The table below lists the electronic permittivity and density of 15 crystals with the zinc-blende structure, calculated with PBEsol in Quantum ESPRESSO.

```
crystal  electronic relative permittivity  density (g/cm³)
AlSb                                11.98            4.236
BSb                                 11.32            6.173
AlAs                                 9.51            3.706
AlP                                  8.33            2.355
GeC                                  7.95            5.913
BeTe                                 7.61            5.147
SiC                                  7.04            3.222
ScN                                  6.71            3.455
MgSe                                 4.77            3.279
AlN                                  4.61            3.248
BaS                                  3.76            3.352
MgO                                  3.10            2.794
KBr                                  2.09            2.046
CsCl                                 2.03            2.498
RbF                                  1.84            2.960
```

Crystals with a higher density tend to have a higher electronic permittivity as well, although the relation is not strict. One departure from the trend concerns BaS and AlP. With a density of 3.352 g/cm³, BaS lies above AlP at 2.355 g/cm³, but its electronic permittivity, 3.76, is lower than that of AlP, 8.33. For the 4 crystals that contain aluminium, the electronic permittivity averages 8.61. The corresponding figure for the other crystals is 5.29. The electronic permittivity increases monotonically in the series AlN 4.61, AlP 8.33, AlAs 9.51, AlSb 11.98, where only one element varies, down a group of the periodic table. The electronic permittivity ranges from 1.84 for RbF to 11.98 for AlSb.